## Films with (10-11) faces: minimum direct gap and ionisation energy

Calculations with PBEsol, performed in the unnamed code, provide the minimum direct gap and ionisation energy of 10 films with (10-11) faces, which are shown in the table.

```
crystal,crystal structure,film,minimum direct gap (eV),ionisation energy (eV)
ZnGeO3(10-11),R-3,12.4 Å,1.73,7.13
ZrGe2O6(10-11),–,"12 Å, O at the surface",3.26,7.12
In2O3(10-11),R-3c,9.1 Å,0.98,6.56
GaInO3(10-11),R-3,8.6 Å,1.22,6.46
Hf2CN4(10-11),P-3m1,14.2 Å,2.72,5.60
Si(10-11),P6_3/mmc,"7.3 Å, H-capped",1.30,4.74
KSbO3(10-11),R-3,9.1 Å,2.52,4.73
C(10-11),R-3,"10.3 Å, H-capped",4.18,3.92
SrMg2As2(10-11),P-3m1,13.5 Å,1.49,3.87
MgZn2N2(10-11),P-3m1,5.1 Å,0.29,3.80
```

For the crystals listed, the ionisation energy and the minimum direct gap appear to vary independently of each other. Of the crystals listed, 5 contain oxygen. Their mean ionisation energy is 6.40 eV, while the mean for all others is 4.39 eV.